## Mean nearest-neighbour distance and density of states near the Fermi level of films with (110) faces

This entry collects mean nearest-neighbour distance and density of states near the Fermi level of 12 films with (110) faces. We calculated everything with vdW-DF-C09, using SIESTA.

```
crystal,crystal structure,film,mean nearest-neighbour distance (Å),DOS within 0.2 eV of the Fermi level (states/eV per atom)
V4Co5Si6(110),–,"9 Å, V at the surface",2.297,0.746
CoSi2(110),–,"9 Å, Si at the surface",2.306,0.561
Co5Mo4Si6(110),–,"9 Å, Mo at the surface",2.310,0.945
Ga4Ni3(110),C2/m,10.9 Å,2.392,0.510
V(110),bcc,12.6 Å,2.502,1.631
Li4Cd2CuAg(110),–,"9 Å, Cu at the surface",2.642,0.525
InNi2Sn(110),Heusler,6.7 Å,2.653,0.587
TiTaAl2Ag4(110),–,"8 Å, Ta at the surface",2.691,0.660
Li4Cd2AgAu(110),–,"9 Å, Au at the surface",2.734,0.487
Li2CdAg(110),–,"9 Å, Ag at the surface",2.758,0.518
Li4Cd2AgHg(110),–,"9 Å, Hg at the surface",2.809,0.421
LiBi(110),P4/mmm,7.1 Å,3.162,0.464
```

The density of states near the Fermi level of V(110) is highest in the table at 1.631 states/eV per atom, while that of Li4Cd2AgHg(110) is lowest at 0.421 states/eV per atom. Roughly speaking, density of states near the Fermi level runs against mean nearest-neighbour distance: a larger mean nearest-neighbour distance mostly goes with a lower density of states near the Fermi level. Compare TiTaAl2Ag4(110) with Ga4Ni3(110): mean nearest-neighbour distance is 2.691 Å and 2.392 Å, density of states near the Fermi level is 0.660 states/eV per atom and 0.510 states/eV per atom. So TiTaAl2Ag4(110) has the larger mean nearest-neighbour distance but the higher density of states near the Fermi level. Among the crystals, 5 contain lithium. Their mean density of states near the Fermi level is 0.483 states/eV per atom, against 0.806 states/eV per atom for the remaining ones.